# Maximum atomic spin moment and density of states near the Fermi level for a set of point defects in crystals that contain nitrogen

For 6 point defects in crystals that contain nitrogen, the maximum atomic spin moment and density of states near the Fermi level were calculated with PBE in VASP and collected in the table below.

| crystal | crystal structure | defect | max. spin moment of an atom (μB) | DOS within 0.4 eV of the Fermi level (states/eV per atom) |
|---|---|---|---|---|
| AlGaAsN | R3m | Fe-doped, cell of 28 atoms | 1.390 | 0.2 |
| VMoN2 | P6_3/mmc | Co-doped, cell of 32 atoms | 1.788 | 0.4 |
| Ti5CN4 | I4/m | 6.67% Mn | 2.222 | 0.4 |
| CrW2MoN4 | P-3m1 | Mn-doped, cell of 32 atoms | 3.208 | 0.5 |
| TiCrN2 | P4/mmm | N interstitial, cell of 33 atoms | 2.013 | 0.5 |
| ZrVCN | P3m1 | 11.1% P | 0.000 | 0.6 |

Knowing the density of states near the Fermi level of a crystal here gave no clear indication of its maximum atomic spin moment. The highest density of states near the Fermi level in the table belonged to ZrVCN with 11.1% P (0.6 states/eV per atom), the lowest to Fe-doped AlGaAsN (0.2 states/eV per atom).